Crystals of three elements: effective electron mass and band gap

We ran PBEsol calculations in FLEUR for 14 crystals of three elements and report their effective electron mass and band gap in the following table. The relaxation of the structures was carried out with PBE, before the calculations reported here.

```
crystal,electron mass (mₑ),band gap (eV)
AlInO3 (I4/mcm),0.20,0.696
YIn2N3 (P-3m1),0.11,0.700
LiZnN (P-43m),0.14,0.715
GeSnN2 (Ima2),0.27,0.754
MgPbO3 (R3c),0.27,0.859
HfPtGe (half-Heusler),0.26,1.060
MgIn2O4 (spinel),0.24,1.745
AlInO3 (P6_3/mmc),0.25,2.043
LaLuO3 (I4/mcm),0.94,2.269
YAl4N5 (I4/m),0.40,2.374
La2Zr2O7 (Fd-3m),0.97,3.902
SrHfO3 (Imma),0.58,3.931
MgZnF4 (Cmmm),0.50,4.727
SrCa2F6 (I4/mmm),0.55,6.733
```

La2Zr2O7 has the largest effective electron mass in the table, 0.97 mₑ, and YIn2N3 the smallest, 0.11 mₑ. In most cases, the crystal with the larger band gap also has the larger effective electron mass. Compare MgIn2O4 and GeSnN2: MgIn2O4 has a larger band gap, 1.745 eV against 0.754 eV, and still its effective electron mass of 0.24 mₑ is smaller than the 0.27 mₑ of GeSnN2. If we take only the 4 crystals that contain indium, the mean effective electron mass is 0.20 mₑ, compared with 0.49 mₑ for the remaining ones.